Results for crystals of space group R3m: formation energy, mean nearest-neighbour distance and density

We calculated the formation energy, mean nearest-neighbour distance and density of 9 crystals of space group R3m. The calculations used PBEsol and were run in VASP. The mean atomic mass column is not computed. It is fixed by the chemical formula.

```
crystal      mean atomic mass (u)  formation energy (eV/atom)  mean nearest-neighbour distance (Å)  density (g/cm³)
Si6GeSnC6                   30.85                       0.137                               1.9305             4.20
Si6Ge2PbC5                  41.50                       0.372                               2.0257             4.82
Mg2Sn3O5                    48.47                      -1.603                               2.0941             5.25
NbCu3SeS3                   57.34                      -0.597                               2.3245             4.67
Al6GaSb2As5                 60.70                      -0.295                               2.4861             4.09
Si2Sn3                      82.46                       0.123                               2.5675             4.82
Si2Sn2Pb                   100.16                       0.247                               2.6180             5.64
BaTiPCl                     62.91                      -1.177                               2.6770             4.56
Al4Ag3                      61.65                      -0.055                               2.7451             6.29
```

The formation energy is highest for Si6Ge2PbC5 (0.372 eV/atom) and lowest for Mg2Sn3O5 (-1.603 eV/atom). In this table, the formation energy and the mean nearest-neighbour distance show no clear relation. Of the crystals in the table, 4 contain silicon. They average 0.220 eV/atom in formation energy. The remaining crystals average -0.745 eV/atom.